## Calculated density of states near the Fermi level and mean nearest-neighbour distance of films that contain vanadium

This table gives calculated values of density of states near the Fermi level and mean nearest-neighbour distance for 13 films that contain vanadium. The calculations were done with PBE in VASP.

<table>
<tr><th>crystal</th><th>crystal structure</th><th>film</th><th>DOS within 0.2 eV of the Fermi level (states/eV per atom)</th><th>mean nearest-neighbour distance (Å)</th></tr>
<tr><td>VAlCoCu(110)</td><td>P4mm</td><td>3.9 Å</td><td>1.09</td><td>2.36</td></tr>
<tr><td>VNiPt(010)</td><td>Imm2</td><td>5.5 Å</td><td>1.71</td><td>2.52</td></tr>
<tr><td>VPt2(001)</td><td>Immm</td><td>4.2 Å</td><td>1.88</td><td>2.73</td></tr>
<tr><td>HfVGa(001)</td><td>–</td><td>7 Å, Ga at the surface</td><td>0.68</td><td>2.66</td></tr>
<tr><td>VNi4Mo(010)</td><td>–</td><td>7 Å, Mo at the surface</td><td>1.37</td><td>2.52</td></tr>
<tr><td>HfVSi4(010)</td><td>Amm2</td><td>3.6 Å</td><td>1.24</td><td>2.46</td></tr>
<tr><td>TiVC2(10-10)</td><td>R-3m</td><td>3.5 Å</td><td>0.42</td><td>1.98</td></tr>
<tr><td>V3Mo2B10(11-20)</td><td>–</td><td>8 Å, Mo at the surface</td><td>0.43</td><td>1.89</td></tr>
<tr><td>Ta5V2N7(11-20)</td><td>–</td><td>10 Å, V at the surface</td><td>0.27</td><td>2.14</td></tr>
<tr><td>VNi2(010)</td><td>–</td><td>7 Å, V at the surface</td><td>1.34</td><td>2.48</td></tr>
<tr><td>TaVO4(100)</td><td>Cmmm</td><td>9.9 Å</td><td>0.40</td><td>1.93</td></tr>
<tr><td>Ta2VN3(11-20)</td><td>–</td><td>9 Å, V at the surface</td><td>0.31</td><td>2.12</td></tr>
<tr><td>VCrBC(110)</td><td>–</td><td>8 Å, Cr at the surface</td><td>0.70</td><td>2.01</td></tr>
</table>

Broadly speaking, where the density of states near the Fermi level is higher, the mean nearest-neighbour distance is larger as well. Compared with Ta5V2N7(11-20), V3Mo2B10(11-20) has the higher density of states near the Fermi level (0.43 states/eV per atom against 0.27 states/eV per atom), yet its mean nearest-neighbour distance of 1.89 Å is smaller than the 2.14 Å of Ta5V2N7(11-20).